**Aluminium-doped crystals: calculated change in volume per atom and distance to the site's neighbours**

Here you find 6 aluminium-doped crystals with their change in volume per atom and distance to the site's neighbours, each calculated with PBEsol in GPAW 26.7.0.

| crystal | crystal structure | defect | change in volume (%) | mean distance to neighbours (Å) |
|---|---|---|---|---|
| SiGe7 | R3m | Al-doped, cell of 32 atoms | 0.284 | 2.45 |
| Ga2CS | Cm | Al-doped, +3.6% biaxial strain in the (10-10) plane, cell of 32 atoms | -0.202 | 2.04 |
| Si5SnC6 | P3m1 | Al-doped, cell of 48 atoms | 0.514 | 2.00 |
| NbSiC2 | P6_3mc | Al-doped, cell of 32 atoms | 0.833 | 2.03 |
| Pb3SeS2 | P-3m1 | Al-doped, cell of 36 atoms | -2.029 | 2.58 |
| Au | fcc | Al-doped, cell of 27 atoms | -0.408 | 2.86 |

As the distance to the site's neighbours rises, the change in volume per atom tends to fall. Al-doped SiGe7 does not fit this tendency: its distance to the site's neighbours is larger than that of Al-doped Ga2CS (2.45 Å against 2.04 Å), yet its change in volume per atom is larger, 0.284 % against -0.202 %. Of all entries, Al-doped NbSiC2 shows the largest change in volume per atom (0.833 %) and Al-doped Pb3SeS2 the smallest (-2.029 %). The 3 crystals that contain silicon have a mean change in volume per atom of 0.544 %. The others average -0.880 %.